### Crystals that contain titanium: mean nearest-neighbour distance, density and formation energy from calculation

This table reports the mean nearest-neighbour distance, density and formation energy of 19 crystals that contain titanium, calculated with SevenNet-l3i5 using SevenNet. Mean atomic masses were obtained from the formulas and are not outputs of the calculations.

| crystal | structure | mean nearest-neighbour distance (Å) | mean atomic mass (u) | density (g/cm³) | formation energy (eV/atom) |
|---|---|---|---|---|---|
| TiMo | CsCl type | 2.74 | 71.9 | 7.5 | −0.280 |
| Ti4AlW2Sn | R-3m | 2.71 | 88.1 | 8.8 | −0.200 |
| ZrTiSi4 | F222 | 2.62 | 41.9 | 4.5 | −0.555 |
| ZrTiSi4 | Amm2 | 2.55 | 41.9 | 4.5 | −0.629 |
| Ti3Fe5 | Im-3m | 2.54 | 52.9 | 7.0 | −0.341 |
| ZrTiW2Si4 | Pm | 2.49 | 77.4 | 8.5 | −0.469 |
| TiS2 | rutile | 2.38 | 37.3 | 3.1 | −1.173 |
| Ti4AsC | I-4m2 | 2.20 | 46.4 | 4.9 | −0.386 |
| Ba2ZrTiO6 | Pmm2 | 2.16 | 51.0 | 5.8 | −3.155 |
| Ba2SrHfTi2O9 | P3m1 | 2.15 | 52.0 | 6.4 | −3.186 |
| SrTi2PbO6 | P4/mmm | 2.14 | 48.7 | 6.5 | −2.716 |
| Ti2Nb3CrN6 | P3m1 | 2.13 | 42.5 | 7.0 | −1.092 |
| Ti2TaC3 | P-6m2 | 2.11 | 52.1 | 6.9 | −0.652 |
| Zr2HfTiO8 | Cmmm | 2.04 | 44.7 | 5.9 | −3.264 |
| Lu2MgTiO6 | P4/mmm | 2.03 | 51.8 | 7.6 | −2.875 |
| TiWN2 | P-6 | 2.03 | 64.9 | 9.9 | −0.846 |
| ZrTiGe2O8 | C222 | 1.94 | 34.4 | 4.7 | −2.304 |
| TiSiO4 | P-3m1 | 1.70 | 23.3 | 1.9 | −2.846 |
| TiSi3O8 | Fmm2 | 1.64 | 21.7 | 1.8 | −2.841 |

Of all entries, TiSi3O8 has the lowest density at 1.8 g/cm³, whereas TiWN2 reaches 9.9 g/cm³, the highest density listed. In most cases, a higher density goes together with a higher mean atomic mass.

This does not hold for Ti2Nb3CrN6 compared with Ba2ZrTiO6. With a higher density, 7.0 g/cm³ versus 5.8 g/cm³, Ti2Nb3CrN6 nonetheless has a lower mean atomic mass, 42.5 u versus 51.0 u. The volume per atom explains why Ba2ZrTiO6 is less dense than Ti2Nb3CrN6 even though its atoms are heavier. At 14.48 Å³ against 10.13 Å³, the larger room per atom in Ba2ZrTiO6 lowers its density below that of Ti2Nb3CrN6. Averaged over the 3 entries that contain tungsten, the density is 9.1 g/cm³, whereas the remaining crystals average 5.4 g/cm³.